For 11 crystals of space group P4/nmm that contain oxygen I computed the band gap and effective hole mass with PBE in VASP, and the results are collected in the table below. The mean atomic mass column comes straight from the chemical formula rather than from the calculations.

| crystal | mean atomic mass (u) | band gap (eV) | hole mass (mₑ) |
|---|---|---|---|
| LaBeSbO | 71.42 | 0.504 | 0.27 |
| LaZnPO | 62.82 | 0.639 | 0.42 |
| LaCuTeO | 86.51 | 1.230 | 0.45 |
| ZrSO | 46.43 | 0.790 | 0.48 |
| LaCuSO | 62.63 | 1.687 | 0.81 |
| YClO | 46.79 | 5.125 | 0.97 |
| LiPd2AsO4 | 44.84 | 0.604 | 1.11 |
| BiClO | 86.81 | 2.604 | 1.12 |
| LiPbOF | 62.28 | 2.340 | 1.21 |
| Mg3SiO5 | 20.11 | 3.808 | 1.58 |
| NbPO5 | 29.12 | 3.257 | 2.13 |

The band gap is largest for YClO, at 5.125 eV, and smallest for LaBeSbO, at 0.504 eV. Crystals with a larger band gap tend to have a larger effective hole mass as well, though the trend is not strict. This does not hold for LaCuTeO and LiPd2AsO4: the band gap of LaCuTeO is larger (1.230 eV compared with 0.604 eV), but its effective hole mass is smaller, 0.45 mₑ against 1.11 mₑ. Splitting the table, the 4 crystals that contain lanthanum come to a mean band gap of 1.015 eV, and the others to 2.647 eV.